# Calculated volume per atom, density of states near the Fermi level and formation energy of crystals of space group I4/mmm

Listed below are 11 crystals of space group I4/mmm together with their volume per atom, density of states near the Fermi level and formation energy. These quantities were computed at the HSE06 level, and the unnamed code was used for all calculations.

| crystal | volume per atom (Å³) | DOS within 0.2 eV of the Fermi level (states/eV per atom) | formation energy (eV/atom) |
|---|---|---|---|
| Nb2W | 17.0 | 0.861 | -0.024 |
| TaVGe | 16.0 | 0.531 | -0.158 |
| V2Al | 13.9 | 0.492 | -0.277 |
| AlRu7 | 13.4 | 0.740 | 0.008 |
| Pd3Pt | 14.9 | 1.283 | -0.015 |
| LiAu8 | 17.1 | 0.239 | -0.150 |
| TaAl3 | 15.7 | 0.108 | -0.398 |
| V7Ir | 13.0 | 0.655 | -0.354 |
| TaW5Mo2 | 15.9 | 0.337 | -0.056 |
| V2Sn | 15.4 | 0.440 | -0.152 |
| V7Mn | 12.6 | 0.949 | 0.116 |

Of all entries, Pd3Pt shows the highest density of states near the Fermi level (1.283 states/eV per atom) and TaAl3 the lowest (0.108 states/eV per atom). Crystals with a higher density of states near the Fermi level tend to have a higher formation energy as well. This tendency does not hold for V7Ir and LiAu8. Although V7Ir has the higher density of states near the Fermi level of the two (0.655 states/eV per atom against 0.239 states/eV per atom), its formation energy, -0.354 eV/atom, is lower than that of LiAu8, -0.150 eV/atom. The 3 crystals that contain tantalum have a mean density of states near the Fermi level of 0.325 states/eV per atom, compared with 0.707 states/eV per atom for the others.